# Crystals that contain indium: maximum zone-centre phonon frequency without LO shift and band gap

For 9 crystals that contain indium, the maximum zone-centre phonon frequency without LO shift and band gap were calculated with HSE06 in VASP 6.6.1, and the results are collected below.

\begin{tabular}{lrr}
\hline
crystal & max. phonon at Γ, no LO shift (cm⁻¹) & band gap (eV) \\
\hline
MgInSb (half-Heusler) & 143 & 0.000 \\
MgZrInIr (F-43m) & 298 & 1.131 \\
InP (zinc blende) & 299 & 1.404 \\
ScInS2 (R-3m) & 321 & 0.831 \\
ScInN2 (P4/nmm) & 617 & 1.538 \\
InSbF6 (R-3) & 645 & 4.494 \\
InAsF6 (R-3) & 688 & 5.027 \\
InSiCN (P3m1) & 829 & 2.722 \\
InBN2 (R3m) & 1175 & 2.051 \\
\hline
\end{tabular}

The maximum zone-centre phonon frequency without LO shift ranges from 143 cm⁻¹ for MgInSb up to 1175 cm⁻¹ for InBN2. On the whole, the maximum zone-centre phonon frequency without LO shift is higher where the band gap is larger, although the rule is not strict. One exception is InSbF6, which has a larger band gap than InBN2 (4.494 eV against 2.051 eV) but a lower maximum zone-centre phonon frequency without LO shift (645 cm⁻¹ against 1175 cm⁻¹).